Calculations with MACE-MPA-0 in MACE supply the formation energy and lattice parameter c of 8 crystals of space group P-3 that contain oxygen, which the following table sets side by side. The mean atomic mass is simple arithmetic on the formula, not an output of the calculations.

| crystal | mean atomic mass (u) | formation energy (eV/atom) | c (Å) |
|---|---|---|---|
| K2Ge2Pb2O7 | 57.7 | −1.76 | 8.262 |
| K2Si2Pb2O7 | 50.8 | −2.27 | 7.973 |
| K2TeO3 | 42.3 | −1.66 | 7.114 |
| K3NaTe2O6 | 41.0 | −1.64 | 6.853 |
| KNa3Te2O6 | 38.3 | −1.60 | 6.484 |
| Na2TeO3 | 36.9 | −1.61 | 6.380 |
| BaLi2MgAs2O8 | 32.4 | −2.20 | 7.335 |
| BaLi2MgP2O8 | 26.1 | −2.77 | 7.191 |

No crystal here has a lattice parameter c above that of K2Ge2Pb2O7, 8.262 Å, and none falls below that of Na2TeO3, 6.380 Å. Where the lattice parameter c is larger, the formation energy tends to be lower. Compare K2Ge2Pb2O7 with BaLi2MgP2O8. The lattice parameter c is larger for K2Ge2Pb2O7, 8.262 Å against 7.191 Å, and still the formation energy of K2Ge2Pb2O7 is higher: −1.76 eV/atom against −2.77 eV/atom. The 3 crystals that contain sodium have a mean lattice parameter c of 6.572 Å, while the others average 7.575 Å.